**Summary: density and mean nearest-neighbour distance of crystals that contain iridium**

For 17 crystals that contain iridium I computed the density and mean nearest-neighbour distance with WC in GPAW. The table gives the results. The mean atomic mass requires no calculation beyond the formula itself.

| crystal | structure | density (g/cm³) | mean nearest-neighbour distance (Å) | mean atomic mass (u) |
|---|---|---|---|---|
| Cu2Ir | CdI2 type | 14.009 | 2.5497 | 106 |
| CaIr2 | cubic Laves | 13.359 | 2.8048 | 142 |
| SrIr2 | cubic Laves | 13.949 | 2.8643 | 157 |
| Al2Ir | P4/mmm | 8.035 | 2.5500 | 82 |
| TiIr3 | Cu3Au type | 18.300 | 2.7160 | 156 |
| Al2RhIr | P4/mmm | 10.827 | 2.5860 | 87 |
| IrSi | P2_13 | 13.746 | 2.4714 | 110 |
| ZrIr2 | cubic Laves | 15.881 | 2.7500 | 159 |
| HfAlIrRu | F-43m | 13.646 | 2.7013 | 125 |
| LaIr2 | cubic Laves | 15.484 | 2.8630 | 174 |
| Al2PtIr | P4/mmm | 13.076 | 2.6225 | 110 |
| YIr2 | cubic Laves | 14.881 | 2.8057 | 158 |
| HfInIrRu | F-43m | 14.792 | 2.7757 | 147 |
| IrO2 | rutile | 11.809 | 1.9519 | 75 |
| IrRu3 | P6_3/mmc | 15.165 | 2.6468 | 124 |
| HfTlIrRu | F-43m | 16.641 | 2.7983 | 169 |
| GaIr | CsCl type | 15.595 | 2.6263 | 131 |

Of all entries, TiIr3 shows the highest density, at 18.300 g/cm³, while the lowest density belongs to Al2Ir, at 8.035 g/cm³. As a tendency, I see a higher density in the crystals whose mean atomic mass is higher.

An exception to this tendency: CaIr2 has a mean atomic mass of 142 u, above the 106 u of Cu2Ir, but its density (13.359 g/cm³) is lower than that of Cu2Ir (14.009 g/cm³). Although the atoms of CaIr2 are heavier than those of Cu2Ir, CaIr2 has the lower density. This is because its volume per atom is larger (17.589 Å³ against 12.616 Å³). The mean atomic mass hardly separates SrIr2 (157 u) from TiIr3 (156 u), but the density does, at 13.949 g/cm³ and 18.300 g/cm³. Split by whether they contain aluminium, the crystals give mean densities of 11.396 g/cm³ (the 4 that do) and 14.893 g/cm³ (the rest).